Densities of crystals that contain cobalt

We start from a table of 7 crystals that contain cobalt. The columns give the densities, which were obtained from PBEsol+D4 calculations run in GPAW 26.7.0. The mean atomic mass needs no calculation of the electronic structure. The formula is enough to give it.

| crystal | structure | density (g/cm³) | mean atomic mass (u) |
|---|---|---|---|
| CoPd3 | Cu3Au type | 11.6 | 94.55 |
| TiCo3 | Cu3Au type | 8.5 | 56.17 |
| AlCo3 | Cu3Au type | 7.8 | 50.95 |
| TiCo | CsCl type | 7.1 | 53.40 |
| CoO | rock salt | 6.9 | 37.47 |
| Co3W | Cu3Au type | 13.5 | 90.16 |
| CoSi2 | fluorite | 5.2 | 38.37 |

- The density ranges from 5.2 g/cm³ for CoSi2 up to 13.5 g/cm³ for Co3W.
- Now compare mean atomic mass with density. On the whole, the crystals with a higher mean atomic mass are also the ones whose density is higher.
- An exception appears with CoPd3 and Co3W. Although CoPd3 has the higher mean atomic mass (94.55 u against 90.16 u), its density of 11.6 g/cm³ is lower than the 13.5 g/cm³ of Co3W.
- Why is CoPd3 less dense than Co3W when its atoms are heavier? Its volume per atom of 13.6 Å³ is enough larger than the 11.1 Å³ of Co3W to outweigh the extra mass.
- If we pick out the 4 crystals that belong to the Cu3Au type, their mean density is 10.3 g/cm³, compared with 6.4 g/cm³ for the remaining ones.